For 11 tin-doped crystals that contain oxygen, the distance to the site's neighbours and change in volume per atom were calculated with MACE-MPA-0+D3(BJ) in MACE and collected in the table below.

```
crystal      crystal structure                      defect  mean distance to neighbours (Å)  change in volume (%)
ScGaIn2O6                   R3  Sn-doped, cell of 40 atoms                           2.0932                  1.59
Li2NbCo3O8              P6_3mc  Sn-doped, cell of 28 atoms                           2.0844                  6.42
Bi2SeO5                   Aem2  Sn-doped, cell of 32 atoms                           1.9666                 -0.55
In4SiGe3O14               R-3m  Sn-doped, cell of 44 atoms                           2.0677                  2.14
TaAlO4                  I4_1md  Sn-doped, cell of 36 atoms                           2.0615                  2.53
ZnAl2O4                 spinel  Sn-doped, cell of 28 atoms                           2.0794                  3.00
Ti3PbO7                 P2_1/m  Sn-doped, cell of 44 atoms                           2.4021                 -0.48
Sc2GaInO6                   R3  Sn-doped, cell of 40 atoms                           2.0905                  1.45
Li2AlGaO4               C222_1  Sn-doped, cell of 32 atoms                           2.0021                  2.38
Mg2GeO4                 spinel  Sn-doped, cell of 56 atoms                           1.9748                  1.41
In2O3                     R-3c  Sn-doped, cell of 30 atoms                           2.1319                 -0.21
```

No clear relation between the distance to the site's neighbours and the change in volume per atom appeared in this table. Although the distance to the site's neighbours of Sn-doped ScGaIn2O6 (2.0932 Å) was close to that of Sn-doped Li2NbCo3O8 (2.0844 Å), the change in volume per atom differed markedly between them, 1.59 % against 6.42 %.